Results for crystals that contain tellurium: mean nearest-neighbour distance and minimum direct gap

Calculations with vdW-DF-C09 in SIESTA gave the mean nearest-neighbour distance and minimum direct gap of 19 crystals that contain tellurium, which are listed in the table. Mean atomic masses were taken from the chemical formulas, not from the calculations.

| crystal | mean nearest-neighbour distance (Å) | mean atomic mass (u) | minimum direct gap (eV) |
|---|---|---|---|
| BeTe (wurtzite) | 2.439 | 68.3 | 3.44 |
| Cs2HgTe (Heusler) | 3.747 | 148.5 | 2.21 |
| ZnTe (zinc blende) | 2.660 | 96.5 | 1.21 |
| W2TeS3 (P3m1) | 2.478 | 98.6 | 1.09 |
| W2TeSe2S (P3m1) | 2.547 | 114.2 | 0.84 |
| MoTeSe (Pm) | 2.615 | 100.8 | 0.83 |
| Mo2Te3Se (Pmn2_1) | 2.649 | 108.9 | 0.81 |
| ZnCd4Te5 (Imm2) | 2.756 | 115.3 | 0.74 |
| CdTe (zinc blende) | 2.820 | 120.0 | 0.70 |
| Pb3Te2Se (P-3m1) | 3.164 | 159.3 | 0.67 |
| Ge3Te2Se (P3m1) | 2.822 | 92.0 | 0.64 |
| Li2SnTe3 (Imm2) | 2.723 | 85.9 | 0.48 |
| Cd3TeSe2 (I-4m2) | 2.683 | 103.8 | 0.48 |
| Pb5Te4S (I4/mmm) | 3.123 | 157.8 | 0.41 |
| GaCuTe2 (I-42d) | 2.603 | 97.1 | 0.29 |
| Ga2TeSe (R3m) | 2.525 | 86.5 | 0.29 |
| GaAgTe2 (I-42d) | 2.694 | 108.2 | 0.24 |
| Li2SiTe3 (Imm2) | 2.589 | 70.8 | 0.23 |
| GeSnBi4Te8 (Cm) | 3.046 | 146.3 | 0.22 |

Sorting by the mean nearest-neighbour distance did not bring the minimum direct gap into any clear order here.